## Worked example: Debye temperature and elastic constant C33 of crystals of space group R-3m that contain sulfur

Below are 9 crystals of space group R-3m that contain sulfur. For each one the Debye temperature and elastic constant C33 were calculated with r2SCAN, using the unnamed code.

| crystal | elastic Debye temperature (K) | C33 (GPa) |
|---|---|---|
| Hf2Ni3S2 | 346 | 292 |
| Ti2Ni3S2 | 440 | 275 |
| Ir3Sn2S2 | 304 | 225 |
| Ge2SeS3 | 341 | 128 |
| CsCrS2 | 330 | 116 |
| KCrS2 | 426 | 108 |
| InAgS2 | 228 | 106 |
| Sn2SeS3 | 279 | 95 |
| ZrSn3S8 | 295 | 87 |

Of all the crystals, Ti2Ni3S2 has the highest Debye temperature. It is 440 K. At the other end stands InAgS2, with 228 K. Crystals with a higher Debye temperature mostly have a higher elastic constant C33 as well. Not every pair follows the trend. Take KCrS2 and Ir3Sn2S2, with a Debye temperature of 426 K and 304 K. The elastic constant C33 values are 108 GPa and 225 GPa. So the elastic constant C33 of KCrS2 is lower, against the trend. Split the table in two. The 3 crystals that contain tin have a mean Debye temperature of 293 K. The rest have 352 K. A similar Debye temperature does not mean a similar elastic constant C33. Hf2Ni3S2 and Ge2SeS3 show this. Their Debye temperature values are 346 K and 341 K. Their elastic constant C33 values are 292 GPa and 128 GPa.